Calculated values (r2SCAN, GPAW) of the volumes per atom are tabulated for 12 crystals that contain gallium. The mean atomic mass is not a calculated result. It follows from the formula.

| crystal | structure | volume per atom (Å³) | mean atomic mass (u) |
|---|---|---|---|
| AlGa2Co3 | I4/mmm | 11.5 | 57.2 |
| MnCr3Ga2 | Amm2 | 12.1 | 58.4 |
| LiGa2Ag | P2/m | 16.1 | 63.6 |
| Nb6GaGe | Pm-3 | 17.1 | 87.5 |
| Nb3Ga | Cu3Au type | 17.2 | 87.1 |
| CrGa4 | Im-3m | 17.5 | 66.2 |
| CeGa2Pd2 | P4/nmm | 18.9 | 98.5 |
| GaInAs2 | Imma | 21.0 | 83.6 |
| Ga2CuSbS2 | I-4m2 | 22.0 | 64.8 |
| BaGa4Sn | P3m1 | 24.3 | 89.2 |
| GaAgTe2 | P-42_1m | 26.3 | 108.2 |
| AlGaInBiSb4 | I-4 | 33.9 | 113.4 |

The volume per atom and the mean atomic mass tend to increase together. An exception is Ga2CuSbS2: its volume per atom is larger than that of Nb6GaGe (22.0 Å³ against 17.1 Å³), yet its mean atomic mass is lower (64.8 u against 87.5 u). The volume per atom of AlGaInBiSb4, 33.9 Å³, is the largest volume per atom in the table. At the other end stands AlGa2Co3 with 11.5 Å³.